Calculated values (PET-OMat-S+D3(BJ), UPET) of the change in volume per atom and substitution energy are tabulated for 6 point defects in crystals that contain cadmium.

```
crystal    crystal structure                                                                defect  change in volume (%)  substitution energy (eV)
CdCl2                  P-4m2                                            Cu-doped, cell of 24 atoms                 −3.47                      2.15
CdHgBr4                P-4m2  Se-doped, +0.75% biaxial strain in the (001) plane, cell of 24 atoms                 −1.75                      1.77
CdS              zinc blende                                            Cr-doped, cell of 32 atoms                 −1.49                      0.96
CdSe             zinc blende                                            Al-doped, cell of 32 atoms                 −1.14                     −0.32
Cd2HgSeS2               P3m1                                            In-doped, cell of 24 atoms                  0.25                     −0.70
RbCdF3      cubic perovskite                                            Sr-doped, cell of 40 atoms                 −0.36                     −1.68
```

Crystals with a larger change in volume per atom mostly have a lower substitution energy. In-doped Cd2HgSeS2 and Sr-doped RbCdF3 run against this. In-doped Cd2HgSeS2 has the larger change in volume per atom (0.25 % against −0.36 %), but its substitution energy, −0.70 eV, is higher than the −1.68 eV of Sr-doped RbCdF3. The highest substitution energy in the table is found for Cu-doped CdCl2 (2.15 eV), the lowest for Sr-doped RbCdF3 (−1.68 eV). Neutral defects are assumed throughout. The energies are referred to exchange of atoms with the pure elements.